We calculated the maximum atomic spin moments of 7 crystals that contain tin. The method was vdW-DF-cx, and the runs were done in SIESTA 5.4.2. The structures were relaxed beforehand. That was done with PBE. The mean atomic mass is given by the composition. The calculations do not produce it.

```
crystal     structure  max. spin moment of an atom (μB)  mean atomic mass (u)
Sr2RuSnO6        I4/m                              1.35                    49
ZnCuSn2O6          R3                              0.59                    46
RuSnPb2O6        Pmm2                              0.86                    73
V4W4Si3Sn       P-43m                              0.98                    95
Cr3Fe3Sn2       P-6m2                              2.16                    70
CoNiCuSn       P2_1/m                              1.15                    75
V4Ni4Si3Sn      P-43m                              1.16                    53
```

Cr3Fe3Sn2 has the largest maximum atomic spin moment here, 2.16 μB. ZnCuSn2O6 has the smallest, 0.59 μB. Now compare the maximum atomic spin moment with the mean atomic mass. In this table there is no clear relation between them. CoNiCuSn and V4Ni4Si3Sn almost match in maximum atomic spin moment: 1.15 μB against 1.16 μB. In mean atomic mass they differ clearly: 75 u against 53 u. Take the 3 crystals that contain oxygen as one group. Their maximum atomic spin moment averages 0.93 μB. Everything else averages 1.36 μB.